Tabulated defect formation energy and outward shift of the neighbours of point defects in crystals that contain selenium

Calculations with LDA in VASP provided the defect formation energy and outward shift of the neighbours of 10 point defects in crystals that contain selenium, which are listed in the table below.

| crystal | crystal structure | defect | defect formation energy (eV) | mean outward shift of neighbours (Å) |
|---|---|---|---|---|
| Mg4Te3Se | P3m1 | Mg vacancy (site 3 of 4), −1% biaxial strain in the (0001) plane, cell of 31 atoms | 4.73 | -0.108 |
| RbCaLi2Se4 | I4mm | Rb vacancy, cell of 31 atoms | 3.28 | -0.003 |
| HfSiSe | P4/nmm | Si-on-Se antisite, −1% biaxial strain in the (001) plane, cell of 24 atoms | 2.28 | -0.027 |
| NaAgSe | P4/nmm | Ag-on-Na antisite, cell of 24 atoms | 1.98 | -0.036 |
| As2Se3 | – | As vacancy (3-fold site), sheet, cell of 29 atoms | 1.80 | 0.159 |
| Sb2TeSe2 | – | Te-on-Sb antisite (next to 3 Se and 3 Te), sheet, cell of 35 atoms | 1.16 | -0.005 |
| SrAu2Se4 | I4_1/a | Se-on-Au antisite, cell of 28 atoms | 0.97 | 0.098 |
| TlBiTeSe | R3m | Te-on-Se antisite, cell of 28 atoms | 0.38 | 0.118 |
| Mg4P2Se | P4/mmm | P vacancy, cell of 27 atoms | 0.31 | 0.202 |
| PdPtSe2S2 | P2_1/c | Pt-on-Pd antisite, cell of 24 atoms | 0.06 | 0.000 |

For most pairs of crystals, the one with the higher defect formation energy has the smaller outward shift of the neighbours. The trend does not hold for the As vacancy in As2Se3 and the Pt-on-Pd antisite in PdPtSe2S2. Although the defect formation energy of the As vacancy in As2Se3 is higher, at 1.80 eV compared with 0.06 eV, its outward shift of the neighbours is larger: 0.159 Å against 0.000 Å. The trend also fails for the Rb vacancy in RbCaLi2Se4 relative to the Ag-on-Na antisite in NaAgSe. Although the defect formation energy of the Rb vacancy in RbCaLi2Se4, at 3.28 eV, is higher than the 1.98 eV of the Ag-on-Na antisite in NaAgSe, the outward shift of the neighbours of the Rb vacancy in RbCaLi2Se4 is larger, with -0.003 Å compared with -0.036 Å. The largest outward shift of the neighbours in the table belongs to the P vacancy in Mg4P2Se (0.202 Å), the smallest to the Mg vacancy in Mg4Te3Se (-0.108 Å).

Only neutral defects are considered, and their energies assume atoms exchanged with the pure elements.